## Maximum zone-centre phonon frequencies without LO shift in a set of crystals that contain barium

We calculated the maximum zone-centre phonon frequencies without LO shift of 16 crystals that contain barium with AM05, using SIESTA, and the results are collected in the table. The mean atomic mass comes straight from the formula and is not an outcome of the calculations. It should be said that such calculations cannot tell us whether each of these crystals can actually be made. Some are known only on paper.

| crystal | structure | mean atomic mass (u) | max. phonon at Γ, no LO shift (cm⁻¹) |
|---|---|---|---|
| BaSrH4 | P4/mmm | 38.2 | 964.6 |
| BaTiO3 | cubic perovskite | 46.6 | 469.6 |
| BaSr2Zr3O9 | P-3m1 | 48.7 | 818.1 |
| BaSr2Nb3O9 | P-3m1 | 49.0 | 681.1 |
| BaAl4 | I4/mmm | 49.1 | 351.3 |
| BaYO3 | Imma | 54.8 | 623.7 |
| BaZrO3 | cubic perovskite | 55.3 | 502.6 |
| Ba2TaAlO6 | Fm-3m | 57.9 | 775.7 |
| Ba2ScTaO6 | P4/mmm | 59.7 | 751.8 |
| BaClF | P4/nmm | 63.9 | 286.0 |
| BaAlSi | P-6m2 | 64.1 | 420.1 |
| Ba2CuClO2 | R-3m | 67.6 | 641.5 |
| BaCd2S3 | Cmmm | 76.4 | 291.3 |
| KBaI2Br | P4/mmm | 102.0 | 153.5 |
| BaPbPI | Pmm2 | 125.6 | 258.6 |
| BaPb3 | Cu3Au type | 189.7 | 114.0 |

The maximum zone-centre phonon frequency without LO shift spans from 114.0 cm⁻¹ for BaPb3 up to 964.6 cm⁻¹ for BaSrH4. There is an inverse tendency here: a higher maximum zone-centre phonon frequency without LO shift usually comes with a lower mean atomic mass. One exception is Ba2TaAlO6 compared with BaTiO3. Although the maximum zone-centre phonon frequency without LO shift of Ba2TaAlO6 is higher, at 775.7 cm⁻¹ against 469.6 cm⁻¹, its mean atomic mass of 57.9 u is higher than the 46.6 u of BaTiO3. If we separate out the 3 crystals that contain strontium, their mean maximum zone-centre phonon frequency without LO shift is 821.3 cm⁻¹, against 433.8 cm⁻¹ for the rest.